Results for crystals that contain nitrogen: elastic constant C44 and volume per atom

Below are elastic constant C44 and volume per atom for 8 crystals that contain nitrogen. These are calculated values, obtained with MACE-MPA-0 in MACE.

```
crystal      structure  C44 (GPa)  volume per atom (Å³)
In3AsPN           P3m1      21.27                 23.62
YSc2InN4          R-3m      94.20                 12.74
TiPbN2            R-3m      60.51                 13.49
Al3Ga3In2N8        P-4     134.17                 12.21
InGe2N        P6_3/mmc       3.03                 18.21
Ti2N            rutile     125.34                 12.31
TiMoN2            R-3m     141.99                  9.91
In4CN3           Pm-3m      90.61                 12.98
```

Crystals with a higher elastic constant C44 mostly have a smaller volume per atom. An exception: In3AsPN has a higher elastic constant C44 than InGe2N (21.27 GPa against 3.03 GPa), yet its volume per atom of 23.62 Å³ is larger than the 18.21 Å³ of InGe2N.